Each row is one of 8 films with (110) faces. The columns give ionisation energy, electron affinity and band gap. Every value was calculated with HSE06@PBE, using GPAW 26.7.0. Structure relaxation used a different method: LDA.

| crystal | crystal structure | film | ionisation energy (eV) | electron affinity (eV) | band gap (eV) |
|---|---|---|---|---|---|
| CsCl(110) | CsCl type | 16.8 Å | 6.4 | 0.705 | 5.7 |
| LiSi2N3(110) | Cmc2_1 | 9.1 Å | 6.4 | 1.420 | 5.0 |
| ZrHfO4(110) | I4_1/a | 5.3 Å | 6.2 | 1.510 | 4.7 |
| Ta2O5(110) | Cmmm | 7.3 Å | 7.8 | 3.117 | 4.7 |
| SrO(110) | rock salt | 7.2 Å | 4.3 | 1.159 | 3.2 |
| CsKO(110) | half-Heusler | 9.3 Å | 3.4 | 1.033 | 2.3 |
| PbSe(110) | rock salt | 13.1 Å | 4.8 | 3.666 | 1.1 |
| GaSb(110) | zinc blende | 17.1 Å | 4.7 | 3.716 | 1.0 |

Sorting by band gap roughly sorts by ionisation energy too. The crystals with a larger band gap mostly show a higher ionisation energy. Compare SrO(110) with PbSe(110). The band gap of SrO(110) is larger, at 3.2 eV against 1.1 eV. The ionisation energy of SrO(110) is lower, at 4.3 eV against 4.8 eV. This breaks the trend.